# Computed minimum direct gap, shortest interatomic distance and width of the top valence band of selected crystals that contain potassium

We report calculated minimum direct gap, shortest interatomic distance and width of the top valence band for 12 crystals that contain potassium. Calculations used PBEsol in the unnamed code. The mean atomic mass column is obtained from composition alone, not from the calculations.

```
crystal                   mean atomic mass (u)  minimum direct gap (eV)  shortest distance (Å)  top valence band width (eV)
KCl (zinc blende)                           37                      4.9                  3.010                         0.05
K2Te (antifluorite)                         69                      2.2                  3.503                         0.07
K2Se (antifluorite)                         52                      2.3                  3.295                         0.16
K2S (antifluorite)                          37                      2.6                  3.177                         0.23
K3Sb (P6_3/mmc)                             60                      0.5                  3.473                         0.30
KCl (rock salt)                             37                      5.1                  3.121                         0.50
KTlS2 (R-3m)                                77                      1.0                  2.729                         0.50
KMgF3 (cubic perovskite)                    24                      7.4                  1.996                         0.57
K2NiO2 (I4/mmm)                             34                      0.8                  1.683                         0.71
KH (NiAs type)                              20                      3.3                  2.804                         1.35
KZnF3 (cubic perovskite)                    32                      5.5                  2.026                         1.82
KNiF3 (cubic perovskite)                    31                      0.8                  2.001                         2.06
```

The shortest interatomic distance ranges from 1.683 Å for K2NiO2 to 3.503 Å for K2Te. The data show a general trend of shortest interatomic distance falling with increasing width of the top valence band. For K3Sb and KCl (zinc blende) the trend does not hold: K3Sb has the larger width of the top valence band (0.30 eV, 0.05 eV for KCl (zinc blende)), and its shortest interatomic distance of 3.473 Å is larger than the 3.010 Å of KCl (zinc blende). Moving down the group, the shortest interatomic distance grows without interruption (K2S 3.177 Å, K2Se 3.295 Å, K2Te 3.503 Å). Crystals that contain fluorine (3 in total) show a mean shortest interatomic distance of 2.008 Å, compared with 2.977 Å for the others.